## Computed maximum gap near the Fermi level and defect formation energy for point defects in crystals that contain germanium

Below, 9 point defects in crystals that contain germanium are listed together with their maximum gap near the Fermi level and defect formation energy. All values were computed in GPAW with PBE.

```
crystal	crystal structure	defect	max. gap near the Fermi level (eV)	defect formation energy (eV)
SiGe	Pm	Si-on-Ge antisite (site 1 of 4), cell of 32 atoms	0.366	-0.06
Si3Ge5	Cm	Si-on-Ge antisite (site 7 of 10), cell of 32 atoms	0.285	0.03
Ge2TeS	Cm	Ge vacancy (6-fold site), cell of 35 atoms	0.740	0.69
GeAsSe	–	Ge vacancy (site 2 of 2), sheet, cell of 23 atoms	0.754	2.27
Si5GeC6	P3m1	H interstitial, cell of 49 atoms	1.186	2.68
Ge2SiN4	Cc	Ge vacancy (site 2 of 2), cell of 27 atoms	1.593	7.64
Ge5SnN8	Pm	Ge vacancy (site 1 of 5), cell of 27 atoms	0.629	8.50
MgZnGeO4	I2_12_12_1	Mg vacancy, cell of 27 atoms	2.476	8.92
Si3GeSn4O16	Imm2	Sn vacancy (site 3 of 4), cell of 23 atoms	1.621	10.39
```

A larger maximum gap near the Fermi level is, for most entries, accompanied by a higher defect formation energy. The Ge vacancy in GeAsSe and the Ge vacancy in Ge5SnN8 run counter to this tendency. With 0.754 eV, the Ge vacancy in GeAsSe has a larger maximum gap near the Fermi level than the Ge vacancy in Ge5SnN8 with 0.629 eV, but a lower defect formation energy: 2.27 eV compared with 8.50 eV.